These are my PBEsol results from Quantum ESPRESSO for 13 crystals that contain rubidium, listing the longitudinal speed of sound, heat capacity at 300 K and bulk modulus of each.

```
crystal  structure  longitudinal speed of sound (km/s)  isobaric heat capacity at 300 K (J/(K·mol of atoms))  bulk modulus (GPa)
CsRbI2      P4/mmm                                2.12                                                 26.33               10.53
Rb4I3Br      Pm-3m                                2.31                                                 26.45               11.61
Rb3KBr4      Pm-3m                                2.70                                                 26.08               14.40
RbKBr2      P4/mmm                                2.81                                                 26.04               14.87
Rb2BrCl     P4/mmm                                2.82                                                 26.09               15.02
RbK3Br4      Pm-3m                                2.94                                                 25.97               15.44
CsRbCl2     P4/mmm                                2.84                                                 26.00               15.49
RbBr     CsCl type                                2.73                                                 27.27               17.09
RbO           Immm                                3.34                                                 23.25               29.09
RbAuTe    P6_3/mmc                                2.71                                                 25.27               31.64
Rb3VO8       I-42m                                3.75                                                 21.00               33.76
RbLaSe2       R-3m                                3.56                                                 24.85               34.63
RbScSe2       R-3m                                4.19                                                 24.46               43.40
```

- RbScSe2 has the highest longitudinal speed of sound in the table at 4.19 km/s, and CsRbI2 has the lowest longitudinal speed of sound at 2.12 km/s.
- The bulk modulus and the longitudinal speed of sound follow each other fairly well: a higher bulk modulus mostly means a higher longitudinal speed of sound, with some exceptions.
- One case that doesn't fit is RbAuTe compared with RbK3Br4. The bulk modulus of RbAuTe is 31.64 GPa and that of RbK3Br4 is 15.44 GPa, but the longitudinal speed of sound of RbAuTe (2.71 km/s) is lower than the 2.94 km/s of RbK3Br4.